## The lattice parameters a of crystals of space group P2/m that contain phosphorus

The following table gathers calculated lattice parameters a for 12 crystals of space group P2/m that contain phosphorus. The calculations were performed in VASP 6.6.1 at the PBE level. The mean atomic mass is not a result of the calculations but follows directly from the chemical formula.

| crystal | mean atomic mass (u) | a (Å) |
|---|---|---|
| AlSbP2Cl2 | 46.9 | 4.923 |
| Mn3FeP8 | 39.0 | 5.049 |
| Sr5SbP2O12 | 40.7 | 5.695 |
| TiPtP2Cl2 | 62.6 | 5.749 |
| ZrPtP2Cl2 | 69.9 | 6.004 |
| CaEuMn4P4 | 53.6 | 6.579 |
| Y4PClO4 | 48.6 | 6.614 |
| Ga2AsP | 61.3 | 6.891 |
| SnPbPCl | 98.1 | 7.262 |
| Sn2Pb2P2BrCl | 103.6 | 7.283 |
| SnPbPBr | 109.2 | 7.317 |
| Rb2Cd8As3P3 | 86.7 | 7.778 |

Of the crystals in the table, Rb2Cd8As3P3 has the largest lattice parameter a, at 7.778 Å, and AlSbP2Cl2 the smallest, at 4.923 Å. The mean atomic mass and the lattice parameter a broadly rise together: where the one is higher, the other is usually larger as well. Compare TiPtP2Cl2 with Y4PClO4: the mean atomic mass is higher for TiPtP2Cl2 (62.6 u, against 48.6 u), whereas the lattice parameter a is smaller (5.749 Å, against 6.614 Å).